**Band gaps for crystals that contain zinc: calculated values**

Below, the band gaps are listed for 6 crystals that contain zinc. These values were obtained from calculations with PBE+D3(BJ) in SIESTA 5.4.2. All structures used here had first been relaxed with r2SCAN. Unlike the other columns, the mean atomic mass follows from the formula and not from the calculations.

```
crystal              band gap (eV)  mean atomic mass (u)
ZnAlGaO4 (Imma)                3.4                 32.30
MgZnAl2Ga2O8 (Imm2)            3.7                 29.36
Cu2ZnSnS4 (I-4)                0.4                 54.93
MgZnSe2 (P3m1)                 1.9                 61.91
Zn2TeSe (P3m1)                 0.7                 84.33
MgZnSiO4 (Imma)                3.3                 25.97
```

Of all crystals listed, MgZnAl2Ga2O8 has the largest band gap, at 3.7 eV, and Cu2ZnSnS4 the smallest, at 0.4 eV. Where the mean atomic mass is higher, the band gap is mostly smaller. An exception is seen with ZnAlGaO4 and MgZnSiO4: ZnAlGaO4 has the higher mean atomic mass (32.30 u against 25.97 u), yet its band gap (3.4 eV) is larger than that of MgZnSiO4 (3.3 eV). For the 3 crystals that contain oxygen, the mean band gap is 3.5 eV. For the remaining ones, it is 1.0 eV.